The band gap, mean nearest-neighbour distance and density shown here were obtained from rev-vdW-DF2 calculations in VASP for 7 crystals of space group P1.

\begin{tabular}{lrrr}
\hline
crystal & band gap (eV) & mean nearest-neighbour distance (Å) & density (g/cm³) \\
\hline
Si4TeS7 & 1.9 & 2.179 & 2.486 \\
Re2Se4Cl5 & 0.4 & 2.266 & 4.855 \\
Si2Te3S & 0.5 & 2.359 & 4.060 \\
Pd2Pt2TeSe6S & 0.2 & 2.424 & 7.575 \\
AlIn3Se4 & 0.5 & 2.549 & 4.985 \\
HfW2MoSe8 & 0.0 & 2.560 & 8.333 \\
Sn8Se7S & 0.5 & 2.737 & 5.941 \\
\hline
\end{tabular}

Crystals with a higher density tended to have a smaller band gap. The trend was broken by Sn8Se7S and Re2Se4Cl5: although the density of Sn8Se7S (5.941 g/cm³) was higher than that of Re2Se4Cl5 (4.855 g/cm³), its band gap (0.5 eV) was larger than that of Re2Se4Cl5 (0.4 eV). For the 3 crystals that contain tellurium, the mean band gap came to 0.9 eV, compared with 0.3 eV for all the others.